The surface energy and mean nearest-neighbour distance of films that contain gallium

Here we compare 10 films that contain gallium by their surface energy and mean nearest-neighbour distance. The values are not measured but calculated, with MACE-MPA-0 in MACE.

\begin{tabular}{lrrrr}
\hline
crystal & crystal structure & film & surface energy (J/m²) & mean nearest-neighbour distance (Å) \\
\hline
LiGaSe2(110) & I-42d & 4.2 Å & 0.27 & 2.509 \\
Ga3InSbAs3(010) & Cm & 8.3 Å & 0.44 & 2.524 \\
LiGaS2(100) & Pna2\_1 & 6.5 Å & 0.46 & 2.254 \\
Al2GaSb3(010) & Cm & 19.6 Å & 0.50 & 2.670 \\
GaIn4As2P3(11-20) & R3m & 6.2 Å & 0.51 & 2.522 \\
AlGa3SbAs3(010) & Cm & 8.2 Å & 0.52 & 2.488 \\
AlGaIn2P4(010) & Cm & 10.0 Å & 0.56 & 2.407 \\
Li3AlGa2O6(010) & Cm & 9.2 Å & 0.74 & 1.806 \\
ScGaN2(010) & Pmmn & 6.7 Å & 0.90 & 2.135 \\
ScAl2GaN4(010) & Cm & 6.5 Å & 1.55 & 1.877 \\
\hline
\end{tabular}

Looking down the column for mean nearest-neighbour distance, we find the largest value for Al2GaSb3(010) (2.670 Å) and the smallest for Li3AlGa2O6(010) (1.806 Å). On the whole, the surface energy is lower where the mean nearest-neighbour distance is larger, though the tendency is not without exceptions. An exception is Al2GaSb3(010): its mean nearest-neighbour distance is larger than that of LiGaSe2(110) (2.670 Å against 2.509 Å), yet its surface energy is higher (0.50 J/m² against 0.27 J/m²). Another counter-example is provided by GaIn4As2P3(11-20) and LiGaS2(100). Of the two, GaIn4As2P3(11-20) has the larger mean nearest-neighbour distance (2.522 Å against 2.254 Å), but its surface energy (0.51 J/m²) is higher than that of LiGaS2(100) (0.46 J/m²).